Here we collect the volume per atom, formation energy and minimum direct gap of 15 crystals of 5 elements. Every value was calculated with r2SCAN, using VASP.

| crystal | structure | volume per atom (Å³) | formation energy (eV/atom) | minimum direct gap (eV) |
|---|---|---|---|---|
| LuTaSiGeO8 | I-4m2 | 11.30 | -2.925 | 4.014 |
| Li3GaMo2As2O14 | P-1 | 11.33 | -1.999 | 3.345 |
| LuYScAlO6 | R3 | 12.01 | -3.639 | 5.000 |
| MgCdWGeO6 | R3 | 12.42 | -1.996 | 2.071 |
| YTaNbInO8 | P2 | 12.44 | -3.065 | 4.027 |
| KLaZrTiO6 | I-4 | 12.88 | -3.431 | 3.082 |
| BaSrHfTiO6 | P4/mmm | 13.30 | -3.591 | 2.488 |
| RbZnCO3F | P-6m2 | 13.32 | -1.803 | 1.684 |
| KBaNbSnO6 | F-43m | 13.47 | -2.675 | 3.811 |
| BaSrZrTiO6 | Pmm2 | 13.65 | -3.536 | 3.135 |
| LiZrTiBiO6 | Cm | 14.48 | -2.678 | 3.500 |
| NaSrCO3F | P-6m2 | 15.41 | -2.511 | 4.159 |
| KCdCClO3 | P-6m2 | 16.41 | -1.654 | 2.143 |
| NaGaHg2Se3S | Cm | 27.16 | -0.626 | 0.733 |
| MgZnCd3Te4Se | C222 | 32.23 | -0.688 | 1.445 |

- Of all the crystals in the table, LuYScAlO6 has the largest minimum direct gap at 5.000 eV, while NaGaHg2Se3S has the smallest minimum direct gap at 0.733 eV.
- The minimum direct gap and the formation energy mostly pull in opposite directions here: a larger minimum direct gap usually comes with a lower formation energy.
- NaSrCO3F goes against this: its minimum direct gap is larger than that of BaSrHfTiO6 (4.159 eV against 2.488 eV), yet its formation energy is higher (-2.511 eV/atom against -3.591 eV/atom).
- If we split the table, the 3 crystals that contain cadmium come to a mean minimum direct gap of 1.886 eV, against 3.248 eV for all others.